## Lattice parameter c and mean nearest-neighbour distance for crystals of space group R-3m that contain boron

I ran r2SCAN+SOC calculations in the unnamed plane-wave code for 6 crystals of space group R-3m that contain boron, and the table gives the resulting lattice parameter c and mean nearest-neighbour distance.

| crystal | c (Å) | mean nearest-neighbour distance (Å) |
|---|---|---|
| ThB2C | 11.47 | 1.7799 |
| GeB4 | 12.69 | 1.8546 |
| WB3 | 9.37 | 1.8692 |
| Ge2B13 | 12.24 | 1.7983 |
| SiB4 | 12.50 | 1.8401 |
| B4C | 12.08 | 1.6153 |

Within this table, knowing the lattice parameter c of a crystal tells one little about its mean nearest-neighbour distance. The largest lattice parameter c in the table belongs to GeB4 (12.69 Å), and the smallest to WB3 (9.37 Å).